Effective hole mass and minimum direct gap calculated for sheets that contain zirconium

The effective hole mass and minimum direct gap of 6 sheets that contain zirconium are listed in the table below. All values were calculated at the LDA level with SIESTA.

| crystal | form | hole mass (mₑ) | minimum direct gap (eV) |
|---|---|---|---|
| ZrHfSe4 | single layer | 0.15 | 0.354 |
| Zr3TeSeS4 | single layer | 0.20 | 1.021 |
| ZrIN | 2 layers | 0.27 | 1.102 |
| ZrSn2S6 | single layer | 0.31 | 1.249 |
| ZrS2 | 3 layers | 0.25 | 1.470 |
| ZrBrN | 2 layers | 0.45 | 1.669 |

On the whole, crystals with a larger effective hole mass are found to have a larger minimum direct gap. Contrary to this tendency, ZrIN has a larger effective hole mass than ZrS2 (0.27 mₑ against 0.25 mₑ), while its minimum direct gap is smaller (1.102 eV against 1.470 eV). Of all entries, ZrBrN shows the largest minimum direct gap (1.669 eV) and ZrHfSe4 the smallest (0.354 eV).